We calculated the surface energy and mean nearest-neighbour distance for 8 films that contain nickel with PBEsol in the unnamed plane-wave code. The results are given in the table.

| crystal | crystal structure | film | surface energy (J/m²) | mean nearest-neighbour distance (Å) |
|---|---|---|---|---|
| NbNiSi(110) | half-Heusler | 4.0 Å | 2.237 | 2.3511 |
| Ni2B(100) | I4/mcm | 7.4 Å | 3.114 | 2.0016 |
| NiSi(110) | Pnma | 7.0 Å | 2.261 | 2.2052 |
| GaNiPdAs(010) | Pmn2_1 | 5.6 Å | 1.393 | 2.3990 |
| Ni3C(10-10) | R-3c | 6.5 Å | 2.487 | 1.8164 |
| Ni3Au2(10-11) | R-3m | 7.0 Å | 1.506 | 2.4631 |
| CoNiSi4(001) | C2/m | 12.9 Å | 2.037 | 2.2811 |
| NiCu2(010) | Immm | 10.6 Å | 2.184 | 2.4580 |

On the whole, the mean nearest-neighbour distance was smaller where the surface energy was higher. This did not hold for NbNiSi(110) and CoNiSi4(001). Although the surface energy was higher for NbNiSi(110) (2.237 J/m²) than for CoNiSi4(001) (2.037 J/m²), the mean nearest-neighbour distance of NbNiSi(110) (2.3511 Å) was larger than that of CoNiSi4(001) (2.2811 Å).